Calculated effective hole mass and density of crystals of space group Cm

This table collects PBEsol+D3 results for the effective hole mass and density of 10 crystals of space group Cm. I performed the calculations with SIESTA.

```
crystal,hole mass (mₑ),density (g/cm³)
In3Se2S,0.122,5.39
Al6PN5,0.370,3.11
GaAlP2,0.342,3.24
Cs2RbKS6,2.257,3.39
AlIn4AsP4,0.166,4.59
Zn4S3O,0.398,4.55
AlGa4As4P,0.140,4.75
In8SeS7,0.264,5.54
Mg3Cd4Te6Se,0.296,5.11
Ga6SbAs2P3,0.147,4.87
```

In general, the density is lower where the effective hole mass is larger, although the trend is not strict. Compare In8SeS7 and AlGa4As4P. The effective hole mass of In8SeS7 is larger (0.264 mₑ against 0.140 mₑ), but its density is higher (5.54 g/cm³ against 4.75 g/cm³), contrary to the tendency. At the upper end of the effective hole mass values lies Cs2RbKS6 with 2.257 mₑ. At the lower end lies In3Se2S with 0.122 mₑ.